For 18 crystals of space group P4/mmm that contain oxygen, the volume per atom and density given here come from PET-OMat-S+D3(BJ) calculations run in UPET. The mean atomic mass is not a calculated result but follows from the formula.

| crystal | mean atomic mass (u) | volume per atom (Å³) | density (g/cm³) |
|---|---|---|---|
| LuBi2IO4 | 98.0 | 17.824 | 9.13 |
| BaHf2PbO6 | 79.8 | 14.351 | 9.23 |
| TaAlPb2O6 | 71.8 | 12.333 | 9.67 |
| Ba2ZrPbO6 | 66.9 | 15.475 | 7.18 |
| KLaSn2O6 | 51.1 | 13.628 | 6.23 |
| BaSrZr2O6 | 50.3 | 14.610 | 5.72 |
| Sr2ScTaO6 | 49.7 | 13.396 | 6.16 |
| CaTi2PbO6 | 43.9 | 11.891 | 6.13 |
| BaSrTi2O6 | 41.7 | 12.437 | 5.56 |
| Sr2ZrTiO6 | 41.0 | 13.146 | 5.18 |
| Ba3Sr5Ti8O24 | 40.4 | 12.327 | 5.45 |
| KLaTi2O6 | 37.0 | 11.963 | 5.13 |
| NaLaTi2O6 | 35.4 | 11.709 | 5.01 |
| MgZnO2 | 30.4 | 9.659 | 5.23 |
| MgZrAl2O6 | 26.5 | 9.556 | 4.61 |
| LiMg6InO8 | 24.7 | 9.792 | 4.19 |
| LiMg6GaO8 | 21.9 | 9.255 | 3.93 |
| LiMg6AlO8 | 19.2 | 9.042 | 3.53 |

As a rule, though not strictly, densities and mean atomic masses rise together in this table. The tendency does not hold for TaAlPb2O6 and LuBi2IO4. With a higher density (9.67 g/cm³ against 9.13 g/cm³), TaAlPb2O6 still has a lower mean atomic mass (71.8 u against 98.0 u). LuBi2IO4 has heavier atoms than TaAlPb2O6, yet it is less dense. Its volume per atom of 17.824 Å³, against 12.333 Å³ for TaAlPb2O6, explains this, because density is mean atomic mass divided by volume per atom. The same deviation occurs for MgZnO2 and KLaTi2O6. With a density of 5.23 g/cm³ against 5.13 g/cm³, MgZnO2 has the higher density, while its mean atomic mass (30.4 u) is lower than that of KLaTi2O6 (37.0 u).